The table lists the electron affinity and band gap of 13 films that contain gallium, calculated with AM05 in SIESTA 5.4.2. Before these calculations, the structures had been relaxed with PBEsol.

| crystal | crystal structure | film | electron affinity (eV) | band gap (eV) |
|---|---|---|---|---|
| AlGaIn3P5(010) | Cm | 4.0 Å | 3.487 | 1.9 |
| GaInS3(010) | Cc | 10.0 Å | 4.823 | 0.6 |
| AlGaInSb3(100) | Imm2 | 8.9 Å | 3.713 | 0.7 |
| GaIn2Sb3(11-20) | P3m1 | 6.8 Å | 4.298 | 0.2 |
| Ga3AlN4(11-20) | P3m1 | 6.3 Å | 3.611 | 2.2 |
| InGaZnO4(11-20) | R3m | 5.0 Å | 4.424 | 1.2 |
| Al2GaP2N(100) | Imm2 | 5.4 Å | 4.740 | 0.2 |
| GaIn2As3(100) | Imm2 | 8.4 Å | 3.675 | 1.1 |
| Ga2O3(0001) | R-3c | 9.0 Å | 3.926 | 2.9 |
| GaInSbAs(11-20) | P3m1 | 4.3 Å | 3.541 | 1.5 |
| AlGa2In2As5(11-20) | R3m | 4.1 Å | 3.421 | 1.7 |
| GaCuTeS(11-20) | R3m | 7.9 Å | 3.883 | 0.8 |
| AlGaB2N4(11-20) | P3m1 | 5.7 Å | 2.868 | 2.2 |

The electron affinity mostly runs against the band gap: crystals with a larger band gap generally show a smaller electron affinity. The trend does not hold for Ga2O3(0001) and GaInSbAs(11-20). Although Ga2O3(0001) has the larger band gap, 2.9 eV compared with 1.5 eV, its electron affinity of 3.926 eV is larger than that of GaInSbAs(11-20), 3.541 eV.